Calculated volume per atom, lattice parameter b and lattice parameter c of crystals of space group Ama2 that contain tellurium

We calculated the volume per atom, lattice parameter b and lattice parameter c of 10 crystals of space group Ama2 that contain tellurium with PBEsol, using VASP 6.6.1, and the results are listed below. The mean atomic mass in the table is not a calculated result. It follows directly from the formula.

| crystal | volume per atom (Å³) | mean atomic mass (u) | b (Å) | c (Å) |
|---|---|---|---|---|
| MgAg2SnTe4 | 32.665 | 108.64 | 9.05 | 12.6945 |
| MgAg2GeTe4 | 31.076 | 102.88 | 8.92 | 12.4159 |
| CdCu2SnTe4 | 29.445 | 108.58 | 8.76 | 12.3421 |
| GaAgTe2 | 30.119 | 108.20 | 8.83 | 12.3271 |
| Ag2HgGeTe3Se | 29.890 | 118.84 | 8.76 | 12.3140 |
| Al2CuAgTe4 | 28.629 | 91.97 | 8.63 | 12.2439 |
| CdCu2GeTe4 | 28.055 | 102.82 | 8.62 | 12.1503 |
| Cu2HgGeTe4 | 28.241 | 113.84 | 8.63 | 12.1268 |
| MgAg2SiTe4 | 30.548 | 97.32 | 8.76 | 11.8926 |
| Al2CdTe2Se2 | 28.700 | 82.79 | 8.58 | 11.3475 |

Among these crystals, MgAg2SnTe4 has the largest lattice parameter b (9.05 Å) and Al2CdTe2Se2 the smallest (8.58 Å). On the whole, a larger volume per atom goes with a larger lattice parameter b in this table. Expect some exceptions. The tendency does not hold for Al2CdTe2Se2 and Cu2HgGeTe4. The volume per atom of Al2CdTe2Se2 is 28.700 Å³ and that of Cu2HgGeTe4 is 28.241 Å³, but the lattice parameter b of Al2CdTe2Se2 (8.58 Å) is smaller than that of Cu2HgGeTe4 (8.63 Å). Taking only the 3 crystals that contain magnesium, the mean lattice parameter b comes to 8.91 Å. The rest of the table gives 8.69 Å. Here is a clean group trend in lattice parameter b, increasing at every step: MgAg2SiTe4 8.76 Å, MgAg2GeTe4 8.92 Å, MgAg2SnTe4 9.05 Å.